Table: density of states near the Fermi level, volume per atom and formation energy of crystals that contain chlorine

The table below lists the density of states near the Fermi level, volume per atom and formation energy of 9 crystals that contain chlorine, calculated with PBEsol in Quantum ESPRESSO. Unlike the other columns, the mean atomic mass was not calculated. It is fixed by the formula of each crystal.

| crystal | structure | mean atomic mass (u) | DOS within 0.2 eV of the Fermi level (states/eV per atom) | volume per atom (Å³) | formation energy (eV/atom) |
|---|---|---|---|---|---|
| Zn2PCl | P-6m2 | 49 | 0.147 | 19.7 | -0.2771 |
| Sb2PClO | P4/nmm | 65 | 0.184 | 20.5 | -0.6298 |
| Au2BrCl | Amm2 | 127 | 0.201 | 20.8 | 0.0729 |
| ScP2S4Cl | P4/mmm | 34 | 0.279 | 22.1 | -0.5591 |
| Sc2PCl3 | P4/mmm | 38 | 0.314 | 21.9 | -1.6683 |
| La2CCl | R-3m | 81 | 0.385 | 22.7 | -1.0790 |
| Mg2MoN2Cl | P-6m2 | 35 | 0.437 | 13.0 | -0.7423 |
| Ti2NCl | P-3m1 | 36 | 0.699 | 12.5 | -1.4306 |
| K2WCl6 | Fm-3m | 53 | 1.060 | 25.2 | -1.3802 |

K2WCl6 has the highest density of states near the Fermi level in the table, at 1.060 states/eV per atom, whereas the lowest density of states near the Fermi level belongs to Zn2PCl, at 0.147 states/eV per atom. On the whole, the density of states near the Fermi level is lower where the formation energy is higher.

Compare Mg2MoN2Cl with Sc2PCl3: Mg2MoN2Cl has the higher formation energy (-0.7423 eV/atom against -1.6683 eV/atom) but the higher density of states near the Fermi level (0.437 states/eV per atom against 0.314 states/eV per atom). For the 4 crystals that contain phosphorus, the mean density of states near the Fermi level comes to 0.231 states/eV per atom. For all other crystals it is 0.556 states/eV per atom.